We consider 8 crystals that contain phosphorus. Their density, volume per atom and formation energy, given in the table, are results of LAK calculations carried out in VASP 6.6.1.

| crystal | structure | density (g/cm³) | volume per atom (Å³) | formation energy (eV/atom) |
|---|---|---|---|---|
| VWPC | R3m | 9.384 | 12.288 | -0.2354 |
| Be2PbP2 | P-3m1 | 5.407 | 17.637 | -0.1161 |
| Ga4Sb3P | P-43m | 4.989 | 28.088 | -0.3024 |
| GaIn2AsP2 | P3m1 | 4.672 | 25.842 | -0.4429 |
| BaPbPBr | Pmm2 | 4.123 | 45.854 | -1.0356 |
| ZnSiP2 | P-4m2 | 3.322 | 19.423 | -0.3772 |
| Al2AsP | P-4m2 | 3.003 | 22.101 | -0.6646 |
| Al2PN | P-4m2 | 2.745 | 14.962 | -0.8465 |

Of the crystals in the table, VWPC has the highest density, at 9.384 g/cm³, and Al2PN the lowest, at 2.745 g/cm³. In most cases, the crystals whose density is higher are also those whose formation energy is higher. Consider, as a counterexample, BaPbPBr and Al2AsP. The density is 4.123 g/cm³ for BaPbPBr and 3.003 g/cm³ for Al2AsP, whereas the formation energy is -1.0356 eV/atom and -0.6646 eV/atom, so the formation energy of BaPbPBr is lower despite its higher density.